Below are density and volume per atom for 9 crystals of space group P-6m2. All numbers come from SevenNet-l3i5 calculations run in SevenNet.

| crystal | density (g/cm³) | volume per atom (Å³) |
|---|---|---|
| TaW4C5 | 15.187 | 10.7 |
| TiWC2 | 10.122 | 10.5 |
| Ni4GeSn | 9.150 | 12.9 |
| CrMo3N4 | 8.352 | 9.8 |
| MnMoN2 | 7.833 | 9.5 |
| Zr2TaC3 | 7.449 | 14.8 |
| Al3Co2Cu3 | 6.178 | 13.1 |
| La2BeAs2Te | 4.629 | 33.7 |
| Zn2PH | 4.040 | 16.7 |

Broadly, where the density is higher, the volume per atom is smaller. Compare TaW4C5 with MnMoN2. The density of TaW4C5 is 15.187 g/cm³, that of MnMoN2 7.833 g/cm³, and yet the volume per atom of TaW4C5 (10.7 Å³) is larger than that of MnMoN2 (9.5 Å³). Heavier atoms on average (98 u against 45 u) make TaW4C5 denser than MnMoN2, even though each atom in TaW4C5 takes up more room. That follows from density being mean atomic mass divided by volume per atom. Of all entries, TaW4C5 has the highest density (15.187 g/cm³) and Zn2PH the lowest (4.040 g/cm³).